The following table holds results for 18 films with (311) faces, namely their density of states near the Fermi level and work function. These were computed with r2SCAN in VASP 6.6.1.

| crystal | crystal structure | film | DOS within 0.2 eV of the Fermi level (states/eV per atom) | work function (eV) |
|---|---|---|---|---|
| ThB6(311) | Pm-3m | 3.7 Å | 0.4 | 3.89 |
| Mg(311) | fcc | 6.8 Å | 0.5 | 3.56 |
| Al2Pd(311) | antifluorite | 7.1 Å | 0.4 | 4.50 |
| Cu3Pt(311) | Cu3Au type | 5.5 Å | 0.3 | 4.72 |
| Ta(311) | bcc | 5.4 Å | 1.3 | 3.78 |
| Ag3Pd(311) | – | 10 Å, Pd at the surface | 0.3 | 4.77 |
| Ni3Si(311) | Cu3Au type | 7.3 Å | 0.9 | 4.69 |
| Fe3Pt(311) | Cu3Au type | 4.4 Å | 0.8 | 4.53 |
| AlAg3(311) | – | 10 Å, Al at the surface | 0.3 | 4.37 |
| GaFe3(311) | Cu3Au type | 5.4 Å | 0.6 | 4.29 |
| Ag(311) | fcc | 9.8 Å | 0.3 | 4.13 |
| Ir(311) | fcc | 6.9 Å | 1.2 | 5.27 |
| Ag3Pt(311) | – | 10 Å, Pt at the surface | 0.4 | 5.43 |
| VIr3(311) | Cu3Au type | 6.9 Å | 1.0 | 4.78 |
| NiSi2(311) | fluorite | 19.5 Å | 0.2 | 4.96 |
| Pd(311) | fcc | 5.8 Å | 2.0 | 4.92 |
| Al2Pt(311) | antifluorite | 3.6 Å | 0.6 | 4.30 |
| Pt(311) | fcc | 4.7 Å | 1.4 | 5.86 |

The values in the table do not show any clear tendency linking the work function with the density of states near the Fermi level. A similar work function does not mean a similar density of states near the Fermi level here. The work function is 4.96 eV for NiSi2(311) and 4.92 eV for Pd(311), while the density of states near the Fermi level is 0.2 states/eV per atom and 2.0 states/eV per atom. The highest density of states near the Fermi level in the table belongs to Pd(311) (2.0 states/eV per atom), and the lowest to NiSi2(311) (0.2 states/eV per atom).